Crystals of space group P-3m1, calculated maximum zone-centre phonon frequency without LO shift, density and c-axis Drude plasma energy

The table lists the maximum zone-centre phonon frequency without LO shift, density and c-axis Drude plasma energy of 16 crystals of space group P-3m1, calculated with r2SCAN in the unnamed plane-wave code.

| crystal | max. phonon at Γ, no LO shift (cm⁻¹) | density (g/cm³) | c-axis Drude plasma energy (eV) |
|---|---|---|---|
| KTiS2 | 387.88 | 3.03 | 0.5 |
| YAl2Si2 | 381.82 | 3.30 | 1.6 |
| LaAl2Ge2 | 293.05 | 4.99 | 1.9 |
| Hf2PC | 532.57 | 10.95 | 3.4 |
| Hf2TaC3 | 661.81 | 13.27 | 5.0 |
| Cu3Pt2 | 252.69 | 12.87 | 5.3 |
| Hf2NbCN2 | 647.96 | 11.69 | 5.5 |
| CuRh | 253.08 | 10.76 | 5.8 |
| Al3Cu2 | 360.10 | 4.75 | 5.8 |
| CuAgSb2 | 171.30 | 7.97 | 6.0 |
| AgAuSn2 | 162.31 | 9.71 | 6.1 |
| HfNb2CN2 | 654.62 | 9.92 | 6.1 |
| TiNb2C3 | 642.57 | 6.85 | 6.3 |
| AlCu2Ag | 323.16 | 7.81 | 7.0 |
| ZrHf2CN2 | 619.26 | 11.21 | 7.1 |
| Nb2Mo | 199.33 | 9.13 | 8.2 |

The highest c-axis Drude plasma energy belongs to Nb2Mo (8.2 eV), the lowest c-axis Drude plasma energy to KTiS2 (0.5 eV). No clear link between c-axis Drude plasma energy and density appears here. The c-axis Drude plasma energy averages 6.5 eV among the 4 crystals that contain niobium and 4.6 eV among the others.